The change in volume per atom and distance to the site's neighbours given here for 9 point defects in crystals that contain silicon were obtained by calculation, using r2SCAN+D3(BJ)-ATM as implemented in the unnamed code.

```
crystal     crystal structure                                                               defect  change in volume (%)  mean distance to neighbours (Å)
ZrSiO4                 I4_1/a                                           As-doped, cell of 24 atoms                   7.5                           2.2421
In2Si2O7                 C2/m                                                               25% Nb                   5.7                           1.9009
SiS2                   P2_1/c                                           Sn-doped, cell of 36 atoms                   2.3                           2.3992
Ag2HgSiS4               I-42m                                           Sb-doped, cell of 32 atoms                   1.7                           2.6855
WSiC2                    P3m1                                                             8.33% Sc                   1.0                           2.1484
HfTiSi2Ge2               F222                                                               25% Sc                   0.2                           2.7863
RuSi               P2_12_12_1  Al-doped, +1.5% biaxial strain in the (001) plane, cell of 32 atoms                   0.1                           2.7195
HfSiO4               I4_1/amd                                                              12.5% V                  -1.4                           2.1090
Si3Ge2C                    Cm                                            B-doped, cell of 36 atoms                  -2.7                           1.6846
```

Comparing the distance to the site's neighbours with the change in volume per atom across the table, no clear pattern appears. The 3 crystals that contain oxygen have a mean change in volume per atom of 3.9 %, and the others one of 0.4 %.